**Table of mean nearest-neighbour distance and band gap for crystals of space group P6_3/mmc that contain sulfur**

This data set lists the mean nearest-neighbour distance and band gap of 8 crystals of space group P6_3/mmc that contain sulfur. All values were calculated with r2SCAN in GPAW 26.7.0.

| crystal | mean nearest-neighbour distance (Å) | band gap (eV) |
|---|---|---|
| Li2S | 2.3017 | 3.6 |
| LiS | 2.3742 | 1.4 |
| NbS | 2.4011 | 0.0 |
| Zr2CS | 2.4157 | 0.0 |
| TaPbS2 | 2.5887 | 0.0 |
| InTlS2 | 2.7877 | 0.6 |
| YTlS2 | 2.8729 | 1.7 |
| PbS | 2.8813 | 1.7 |

No consistent link between band gap and mean nearest-neighbour distance is apparent in these data.